Using PBEsol in VASP 6.6.1, we obtain the longitudinal speed of sound, transverse speed of sound and volume per atom of 14 crystals of space group Imm2 that contain arsenic. The table below lists the results.

<table>
<tr><th>crystal</th><th>longitudinal speed of sound (km/s)</th><th>transverse speed of sound (km/s)</th><th>volume per atom (Å³)</th></tr>
<tr><td>In3Sb2As</td><td>3.667</td><td>1.983</td><td>32.409</td></tr>
<tr><td>In3SbAsP</td><td>4.000</td><td>2.144</td><td>29.273</td></tr>
<tr><td>AlIn2SbAs2</td><td>4.230</td><td>2.317</td><td>28.442</td></tr>
<tr><td>AlGa2Sb2As</td><td>4.515</td><td>2.586</td><td>26.655</td></tr>
<tr><td>Ga2InSbAs2</td><td>4.238</td><td>2.390</td><td>26.307</td></tr>
<tr><td>AlIn2As3</td><td>4.477</td><td>2.454</td><td>26.272</td></tr>
<tr><td>Al3BiAs2</td><td>4.685</td><td>2.625</td><td>25.571</td></tr>
<tr><td>In2BSbAs2</td><td>4.379</td><td>2.482</td><td>24.267</td></tr>
<tr><td>Al5As4P</td><td>6.121</td><td>3.432</td><td>22.401</td></tr>
<tr><td>GaIn2AsN2</td><td>5.149</td><td>2.700</td><td>17.398</td></tr>
<tr><td>TaNbAs2</td><td>5.515</td><td>3.060</td><td>17.118</td></tr>
<tr><td>B3Sb2As</td><td>6.423</td><td>4.037</td><td>16.416</td></tr>
<tr><td>B3SbAs2</td><td>6.981</td><td>4.429</td><td>14.976</td></tr>
<tr><td>Ga3AsN2</td><td>6.071</td><td>3.426</td><td>14.434</td></tr>
</table>

In most cases, a crystal with a higher transverse speed of sound has a smaller volume per atom. AlGa2Sb2As and AlIn2As3 go against this tendency: AlGa2Sb2As has the higher transverse speed of sound (2.586 km/s against 2.454 km/s), yet its volume per atom is larger (26.655 Å³ against 26.272 Å³).

The 7 crystals that contain indium have a mean volume per atom of 26.338 Å³, the others a mean of 19.653 Å³. In3Sb2As has the largest volume per atom in the table, 32.409 Å³, and Ga3AsN2 has the smallest, 14.434 Å³. Al5As4P and Ga3AsN2 have nearly the same transverse speed of sound, 3.432 km/s and 3.426 km/s, but their volume per atom differs clearly: 22.401 Å³ against 14.434 Å³.